Computed density and volume per atom for a set of elemental crystals

This table gives density and volume per atom for 11 elemental crystals. The values are not measured. They were calculated with PBE, using the unnamed code.

| crystal | density (g/cm³) | volume per atom (Å³) |
|---|---|---|
| Zn (P4/mmm) | 5.97 | 18.18 |
| B (Cmce) | 2.81 | 6.38 |
| Ge (P6_522) | 4.85 | 24.88 |
| Ca (P6/mmm) | 1.56 | 42.78 |
| Nb (hcp) | 8.26 | 18.67 |
| Al (bcc) | 2.65 | 16.93 |
| Pd (diamond) | 7.21 | 24.50 |
| C (P6_422) | 3.63 | 5.49 |
| Ti (Fddd) | 4.61 | 17.26 |
| Cd (diamond) | 5.01 | 37.27 |
| Sb (Cmmm) | 6.65 | 30.42 |

For these crystals, the volume per atom and the density are not related in any obvious way. Density is the mean atomic mass divided by the volume per atom. With the mass in u and the volume in Å³, multiplying the quotient by 1.6605 gives the density in g/cm³. Among these crystals, the volume per atom ranges from 5.49 Å³ for C to 42.78 Å³ for Ca.